The table lists the Fermi velocity, formation energy and volume per atom of 9 crystals that contain copper, as calculated with r2SCAN+D3(BJ)-ATM in the unnamed code.

| crystal | structure | mean Fermi velocity (×10⁵ m/s) | formation energy (eV/atom) | volume per atom (Å³) |
|---|---|---|---|---|
| AlCuTe2 | Amm2 | 9.192 | −0.12 | 25.2 |
| Cu2AgSn | P-6m2 | 9.878 | 0.23 | 17.5 |
| AlCu2Ag | P-6m2 | 9.537 | 0.25 | 15.8 |
| Nb2CuIr | Pmm2 | 3.429 | −0.25 | 15.3 |
| CuIrW2 | Pmm2 | 4.219 | 0.03 | 14.3 |
| CuIrMo2 | Pmm2 | 4.144 | −0.05 | 14.1 |
| InCuO2 | P3m1 | 1.986 | −1.00 | 13.6 |
| SrCuO2 | P4/mmm | 6.912 | −1.96 | 13.0 |
| GaCuO2 | P3m1 | 1.394 | −1.17 | 11.8 |

The volume per atom is mostly larger where the Fermi velocity is higher. This tendency is not followed by SrCuO2 and Nb2CuIr. Although SrCuO2 has the higher Fermi velocity (6.912 ×10⁵ m/s against 3.429 ×10⁵ m/s), its volume per atom is smaller (13.0 Å³ against 15.3 Å³). Of all entries, the Fermi velocity is highest for Cu2AgSn (9.878 ×10⁵ m/s) and lowest for GaCuO2 (1.394 ×10⁵ m/s).